## Net spin moments per atom of crystals that contain cobalt

For this exercise I calculated the net spin moments per atom of 11 crystals that contain cobalt with r2SCAN, running the unnamed code, and collected the results in the table below. I took crystal structures that had already been relaxed with PBE. The formula alone fixes the mean atomic mass, so this column does not depend on the calculations.

| crystal | structure | mean atomic mass (u) | net moment per atom (μB) |
|---|---|---|---|
| V4Co2Ni2Si3Ge | Fmm2 | 50 | 0.2 |
| Co3PdSiGe | Pm | 64 | 0.5 |
| CoPO4 | P3_121 | 26 | 0.7 |
| CoNi6Pt | P4/mmm | 76 | 0.9 |
| Co2Cu | I4/mmm | 60 | 1.2 |
| Fe3Co4Ni2Si3 | P-3m1 | 50 | 1.3 |
| FeCo9 | Amm2 | 59 | 1.9 |
| Fe4Co3 | R-3m | 57 | 2.4 |
| Mn3Fe2CoPt2 | C2/m | 91 | 2.5 |
| Fe4Co | I4/m | 56 | 2.5 |
| MnFe2Co | Imm2 | 56 | 2.6 |

Among these crystals, knowing the net spin moment per atom tells me little about the mean atomic mass.

Calculations of this kind do not tell us whether all of these crystals can be made, and some of them exist only on paper.